# A table of density of states near the Fermi level and work function for films with (100) faces

In the following table, 8 films with (100) faces are compared by their density of states near the Fermi level and work function, each value calculated with optPBE-vdW in VASP. Prior to the calculations reported here, each structure was relaxed with r2SCAN.

\begin{tabular}{lrrrr}
\hline
crystal & crystal structure & film & DOS within 0.2 eV of the Fermi level (states/eV per atom) & work function (eV) \\
\hline
Nb5W2(100) & I4/mmm & 6.4 Å & 1.212 & 3.99 \\
Ba2Cu3O5(100) & Cmmm & 4.0 Å & 0.567 & 4.18 \\
LaTiO3(100) & Pnma & 8.4 Å & 0.527 & 3.02 \\
WMo8(100) & I4/mmm & 9.4 Å & 0.966 & 4.11 \\
Sc5GeTe4(100) & I4/m & 9.1 Å & 0.695 & 3.52 \\
BaPt4Si4(100) & I4/m & 8.4 Å & 0.347 & 4.36 \\
GaNi7P2(100) & I4/mmm & 7.2 Å & 0.643 & 4.85 \\
BaAg2Ge2(100) & I4/mmm & 6.8 Å & 0.455 & 3.84 \\
\hline
\end{tabular}

As far as this table shows, the work function cannot be told from the density of states near the Fermi level. Of all the entries, Nb5W2(100) reaches the highest density of states near the Fermi level and BaPt4Si4(100) the lowest density of states near the Fermi level, at 1.212 states/eV per atom and 0.347 states/eV per atom respectively.